**Computed work function and density of states near the Fermi level for a set of films that contain silicon**

For each of the 11 films that contain silicon below, the work function and density of states near the Fermi level were calculated with PBEsol, using GPAW 26.7.0. Structural relaxation was carried out separately, with PBE, before these values were calculated.

```
crystal         crystal structure                     film  work function (eV)  DOS within 0.2 eV of the Fermi level (states/eV per atom)
AlCo2Si2(0001)              P-3m1                    9.3 Å                 4.9                                                       0.27
Si2GeC(11-20)                 R3m                    5.1 Å                 4.8                                                       0.33
HfSi(10-10)             NiAs type                    6.5 Å                 4.5                                                       0.33
MoSiGe(010)                P2_1/m                    6.8 Å                 4.7                                                       0.37
Pt2SiGe(010)                    –  12 Å, Ge at the surface                 4.8                                                       0.44
PdRuSi4(11-20)               R-3m                    6.1 Å                 4.8                                                       0.44
TiSi2(001)                   Cmcm                    5.4 Å                 4.5                                                       0.50
TiSiN2(11-20)                R-3m                    4.2 Å                 4.1                                                       0.52
TiSi(010)                    Pnma                    5.5 Å                 4.2                                                       0.61
TaIrSi2(010)               Pmn2_1                   11.2 Å                 4.4                                                       0.63
HfTaSi(010)                  Amm2                    3.5 Å                 3.9                                                       0.97
```

Of the crystals listed, AlCo2Si2(0001) has the largest work function (4.9 eV) and HfTaSi(010) the smallest (3.9 eV). Where the work function is larger, the density of states near the Fermi level is usually lower, although the relation is not strict. Pt2SiGe(010) and HfSi(10-10) run against this trend. The work function of Pt2SiGe(010) is larger (4.8 eV versus 4.5 eV), while its density of states near the Fermi level is higher (0.44 states/eV per atom versus 0.33 states/eV per atom). Among the 3 crystals that contain germanium, the work function averages 4.8 eV. Among the remaining crystals it averages 4.4 eV.